**Ionisation energy and minimum direct gap of films with (010) faces**

For 6 films with (010) faces, the ionisation energy and minimum direct gap were calculated with PW91, using SIESTA, and the results are collected in the following table. Relaxation of the crystal structures was carried out in advance with r2SCAN.

| crystal | crystal structure | film | ionisation energy (eV) | minimum direct gap (eV) |
|---|---|---|---|---|
| AlGaS3(010) | Cc | 6.4 Å | 5.857 | 2.16 |
| Cu2SnS3(010) | Cc | 11.6 Å | 4.837 | 0.27 |
| ScIn2Cu3O6(010) | C2/m | 4.9 Å | 4.638 | 0.91 |
| AlGaIn2Sb4(010) | Cm | 9.1 Å | 4.561 | 1.08 |
| Pb5Se2S3(010) | Immm | 6.1 Å | 4.471 | 1.55 |
| SrCaZn4P4(010) | C2/m | 6.0 Å | 3.817 | 1.04 |

The minimum direct gap is largest for AlGaS3(010), at 2.16 eV, and smallest for Cu2SnS3(010), at 0.27 eV. No clear relation between the ionisation energy and the minimum direct gap is evident in this table.